For 15 crystals of space group P3m1, we calculate the density of states near the Fermi level and Fermi velocity with LDA, running the calculations in GPAW, and collect the results in the table below. The structures come from an earlier relaxation with PBEsol. The mean atomic mass does not come from the calculations. It follows directly from the chemical formula.

| crystal | DOS within 0.2 eV of the Fermi level (states/eV per atom) | mean Fermi velocity (×10⁵ m/s) | mean atomic mass (u) |
|---|---|---|---|
| AlCo | 0.9 | 2.4 | 43 |
| NiPtRh2 | 2.0 | 2.6 | 115 |
| Fe2NiPt | 1.1 | 2.7 | 91 |
| FeNiMo | 1.3 | 2.8 | 70 |
| Fe2PdPt | 1.1 | 2.9 | 103 |
| CdSiCO | 0.6 | 3.0 | 42 |
| NiPtIr2 | 1.5 | 3.2 | 160 |
| GaInSbP | 0.2 | 3.6 | 84 |
| AuSbTe2 | 0.3 | 4.5 | 143 |
| PtTeSe | 0.3 | 5.3 | 134 |
| InNiAg2 | 0.5 | 5.6 | 97 |
| PdPtSbP | 0.5 | 6.0 | 114 |
| PdPtSbAs | 0.5 | 6.3 | 125 |
| InNiAuSn | 0.5 | 7.6 | 122 |
| CuAg | 0.3 | 11.3 | 86 |

CuAg has the highest Fermi velocity in the table, 11.3 ×10⁵ m/s, while AlCo has the lowest, 2.4 ×10⁵ m/s. Crystals with a higher Fermi velocity mostly have a lower density of states near the Fermi level. With a Fermi velocity of 7.6 ×10⁵ m/s, InNiAuSn outranks GaInSbP at 3.6 ×10⁵ m/s. Its density of states near the Fermi level, however, comes out higher: 0.5 states/eV per atom for InNiAuSn against 0.2 states/eV per atom for GaInSbP. The 3 crystals that contain iron have a mean Fermi velocity of 2.8 ×10⁵ m/s, while the others average 5.1 ×10⁵ m/s.